# Computed density, formation energy and volume per atom in crystals of space group C2/m that contain nitrogen

For this exercise I calculated the density, formation energy and volume per atom of 11 crystals of space group C2/m that contain nitrogen with PET-OMAD-S, running UPET, and collected the results in the table below. The mean atomic mass column is taken from the formula, not from the calculations.

| crystal | density (g/cm³) | formation energy (eV/atom) | volume per atom (Å³) | mean atomic mass (u) |
|---|---|---|---|---|
| Hf3TiNb2N6 | 10.961 | -1.69 | 10.8 | 71.10 |
| ZrHf3Ti2N6 | 10.324 | -1.93 | 10.8 | 67.21 |
| WMo3N4 | 11.140 | -0.57 | 9.8 | 65.96 |
| TaZn2N3 | 9.501 | -0.45 | 10.3 | 58.96 |
| ZrTiN2 | 6.534 | -1.91 | 10.6 | 41.78 |
| Zr3Ti4N7 | 6.411 | -1.91 | 10.4 | 40.23 |
| LaSc6InN8 | 5.387 | -1.55 | 12.2 | 39.72 |
| Ti5Nb2N7 | 6.428 | -1.74 | 9.7 | 37.37 |
| ScGaN2 | 5.717 | -1.09 | 10.4 | 35.67 |
| Sc5PN4 | 4.144 | -1.85 | 12.5 | 31.18 |
| ScB2N3 | 3.433 | -1.25 | 8.8 | 18.10 |

Crystals with a higher density mostly have a higher mean atomic mass as well. Compare WMo3N4 with Hf3TiNb2N6: with density values of 11.140 g/cm³ and 10.961 g/cm³, the density of WMo3N4 is higher. Its mean atomic mass, however, is lower, at 65.96 u against 71.10 u. No crystal in the table has a density above that of WMo3N4 (11.140 g/cm³) or below that of ScB2N3 (3.433 g/cm³). I split the table into the 4 crystals that contain scandium and the remaining ones. Their mean densities are 4.670 g/cm³ and 8.757 g/cm³.